# Crystals that contain oxygen and their calculated effective hole mass and density

In this exercise we examine 19 crystals that contain oxygen. The table reports their effective hole mass and density, each calculated with PBE+D3(BJ) as implemented in CP2K.

| crystal | structure | hole mass (mₑ) | density (g/cm³) |
|---|---|---|---|
| SiSn3O8 | Cmmm | 1.7 | 6.3 |
| Ca4SbPO | I4mm | 0.3 | 3.3 |
| SiO2 | rutile | 1.3 | 4.2 |
| SnO2 | rutile | 1.5 | 6.6 |
| CsRbO2 | Imm2 | 2.3 | 4.2 |
| AlGaO3 | R3m | 0.7 | 4.7 |
| Cd2SeSO8 | Amm2 | 1.6 | 4.6 |
| TlSbO2 | P4mm | 0.8 | 7.8 |
| Na3SbO4 | I-43m | 2.1 | 3.9 |
| SrCuBiO3 | Cmcm | 1.1 | 7.5 |
| Al2O3 | R-3 | 2.1 | 3.8 |
| K6IBrO2 | P4/mmm | 1.2 | 2.7 |
| LaIO | P4/nmm | 0.7 | 6.0 |
| LuAl2GaO6 | R3 | 1.9 | 6.5 |
| K2SnPbO3 | C2 | 0.2 | 5.0 |
| K2ZnCdO3 | P2_1 | 0.8 | 4.3 |
| Cs3CuO | P6_3/mmc | 6.3 | 4.1 |
| MgSnO2 | Imma | 0.6 | 4.3 |
| LiBiH4O4 | P2/m | 1.1 | 4.7 |

The effective hole mass is largest for Cs3CuO, which reaches 6.3 mₑ, and smallest for K2SnPbO3, which has 0.2 mₑ. No consistent connection between the effective hole mass and the density can be discerned in these data.

Calculations of this kind leave open whether every one of these crystals can be made, and some of them exist only on paper.